**Crystals with the hcp structure: lattice parameter a and minimum optical phonon frequency**

What follows is a table of 6 crystals with the hcp structure, each given with its lattice parameter a and minimum optical phonon frequency. None of these figures was measured: they come from calculations with PW91, carried out in SIESTA 5.4.2.

| crystal | a (Å) | min. optical phonon at Γ (cm⁻¹) |
|---|---|---|
| Ni | 2.488 | 141.0 |
| Ru | 2.727 | 189.1 |
| Pd | 2.766 | 63.3 |
| Mg | 3.204 | 94.1 |
| Rh | 2.729 | 151.3 |
| Y | 3.635 | 87.0 |

Broadly speaking, minimum optical phonon frequency and lattice parameter a move in opposite directions in this table. The trend fails for Ru against Ni: Ru leads in minimum optical phonon frequency (189.1 cm⁻¹ against 141.0 cm⁻¹), but its lattice parameter a is larger (2.727 Å against 2.488 Å). The highest minimum optical phonon frequency in the table belongs to Ru (189.1 cm⁻¹), the lowest to Pd (63.3 cm⁻¹).